## Crystals that contain erbium: formation energy and volume per atom

This table gives calculated values of the formation energy and volume per atom for 9 crystals that contain erbium, obtained with PBE in VASP. The mean atomic mass follows from the formula of each crystal and therefore does not depend on the calculations.

| crystal | structure | formation energy (eV/atom) | volume per atom (Å³) | mean atomic mass (u) |
|---|---|---|---|---|
| Er4InNi | F-43m | -0.38 | 25.18 | 140 |
| ErFeSn | P-62m | -0.29 | 20.22 | 114 |
| Er4CdCo | F-43m | -0.26 | 24.54 | 140 |
| Er4In13Ni9 | P-6m2 | -0.24 | 19.52 | 103 |
| ErMn10P2 | Immm | -0.23 | 12.02 | 60 |
| Er2Fe17C3 | R-3m | -0.09 | 12.06 | 60 |
| Er2Fe17C2 | C2/m | -0.07 | 12.46 | 62 |
| Er2Cr3Pd2 | Cmcm | 0.01 | 18.61 | 100 |
| ErFe4Sn12 | Im-3 | 0.08 | 23.81 | 107 |

Er4InNi has the largest volume per atom in the table (25.18 Å³). The smallest volume per atom is found for ErMn10P2 (12.02 Å³). Sorted by mean atomic mass, the crystals fall roughly into the same order by volume per atom. A higher mean atomic mass usually comes with a larger volume per atom. Compare ErFeSn (mean atomic mass 114 u, volume per atom 20.22 Å³) with ErFe4Sn12 (mean atomic mass 107 u, volume per atom 23.81 Å³). The mean atomic mass is higher for ErFeSn, but the volume per atom is smaller, contrary to the tendency. Measured volumes are usually slightly smaller than those from PBE, so the calculated densities are slightly low.